**Computed outward shift of the neighbours, maximum shift of a host atom and defect formation energy, point defects in crystals that contain niobium**

This table collects outward shift of the neighbours, maximum shift of a host atom and defect formation energy for 14 point defects in crystals that contain niobium, all obtained from PBE+D3(BJ) calculations in VASP.

```
crystal	crystal structure	defect	mean outward shift of neighbours (Å)	max. shift of a host atom (Å)	defect formation energy (eV)
Ta3NbS8	C2/m	Nb-on-Ta antisite (site 1 of 2), cell of 24 atoms	0.01	0.01	0.0
NbWS4	Pmma	W-on-Nb antisite, cell of 24 atoms	-0.03	0.04	0.6
NbTeSe	P-6m2	Se-on-Te antisite, cell of 24 atoms	-0.04	0.04	-0.7
NbWTeS3	P3m1	S vacancy (site 3 of 3), cell of 23 atoms	-0.04	0.04	3.8
NbWSe2S2	P-6m2	Nb vacancy, cell of 23 atoms	-0.02	0.05	3.9
Nb2W2SeS7	Pm	S vacancy (site 7 of 7), cell of 23 atoms	-0.02	0.06	3.5
NbMoSe3S	P3m1	Se-on-S antisite, cell of 24 atoms	0.06	0.07	0.5
NbMoSe2S2	P-6m2	Nb vacancy, cell of 23 atoms	0.05	0.07	5.9
NbMo3SeS7	P3m1	S vacancy (site 3 of 7), cell of 35 atoms	0.01	0.08	3.4
TaNb3S8	P2/m	Nb vacancy (site 3 of 3), cell of 23 atoms	-0.07	0.21	5.0
NbMoSe4	P-3m1	Se vacancy (site 1 of 4), cell of 35 atoms	0.14	0.23	2.7
Nb3MoSe4S4	Pm	Se vacancy (site 1 of 4), cell of 23 atoms	0.06	0.28	2.8
NbS2	P6_3/mmc	S vacancy, cell of 23 atoms	0.15	0.37	2.7
Nb4TeSe7	P3m1	Se vacancy (site 5 of 7), cell of 35 atoms	0.28	0.66	2.8
```

Of all entries, the Se vacancy in Nb4TeSe7 has the largest outward shift of the neighbours (0.28 Å). The smallest belongs to the Nb vacancy in TaNb3S8 (-0.07 Å). Crystals with a larger maximum shift of a host atom mostly have a larger outward shift of the neighbours as well. The tendency does not hold for the Nb vacancy in TaNb3S8 and the Nb-on-Ta antisite in Ta3NbS8. Although the Nb vacancy in TaNb3S8 has the larger maximum shift of a host atom, 0.21 Å against 0.01 Å, its outward shift of the neighbours of -0.07 Å is smaller than the 0.01 Å of the Nb-on-Ta antisite in Ta3NbS8. Mean outward shift of the neighbours: 0.01 Å for the 11 crystals that contain sulfur, 0.13 Å for the rest.

The defects are neutral. Their energies are for atoms exchanged with the pure elements.